**Maximum shift of a host atom and maximum atomic spin moment of point defects in crystals that contain silicon**

For 9 point defects in crystals that contain silicon, the maximum shift of a host atom and maximum atomic spin moment listed here come from calculations with PBEsol, carried out in the unnamed code.

| crystal | crystal structure | defect | max. shift of a host atom (Å) | max. spin moment of an atom (μB) |
|---|---|---|---|---|
| YScSiO5 | C2 | Y interstitial, cell of 33 atoms | 1.024 | 0.25 |
| HfSiO4 | F-43m | Si vacancy, cell of 23 atoms | 0.607 | 1.03 |
| SiO2 | Ima2 | Si vacancy, cell of 35 atoms | 0.548 | 0.72 |
| LuScSi2O7 | C2 | Lu interstitial, cell of 34 atoms | 0.857 | 0.12 |
| CoPt3Si2Ge2 | Pm | Co-on-Si antisite (6-fold site), cell of 32 atoms | 0.205 | 1.93 |
| SiGe3O8 | C2 | Ge vacancy (site 2 of 2), cell of 23 atoms | 0.706 | 0.81 |
| MnPd5Si | P4/mmm | Pd vacancy (11-fold site), cell of 27 atoms | 0.078 | 3.92 |
| Co3NiSi8 | Cmmm | Co-on-Si antisite (next to 2 Co and 2 Ni), cell of 24 atoms | 0.043 | 1.08 |
| ThCr2Si2 | I4/mmm | Th interstitial, cell of 26 atoms | 0.878 | 0.00 |

The largest maximum atomic spin moment in the table belongs to the Pd vacancy in MnPd5Si, at 3.92 μB, while the Th interstitial in ThCr2Si2 sits at the other end with 0.00 μB. There is a general trend linking the two properties. Crystals whose maximum atomic spin moment is larger mostly have a maximum shift of a host atom that is smaller.

The comparison between the Y interstitial in YScSiO5 and the Lu interstitial in LuScSi2O7 breaks the pattern. The maximum atomic spin moment is 0.25 μB for the Y interstitial in YScSiO5 and 0.12 μB for the Lu interstitial in LuScSi2O7, but the maximum shift of a host atom of the Y interstitial in YScSiO5, 1.024 Å, is larger than the 0.857 Å found for the Lu interstitial in LuScSi2O7. A mean maximum atomic spin moment of 0.59 μB for the 5 crystals that contain oxygen stands against 1.73 μB for all the others.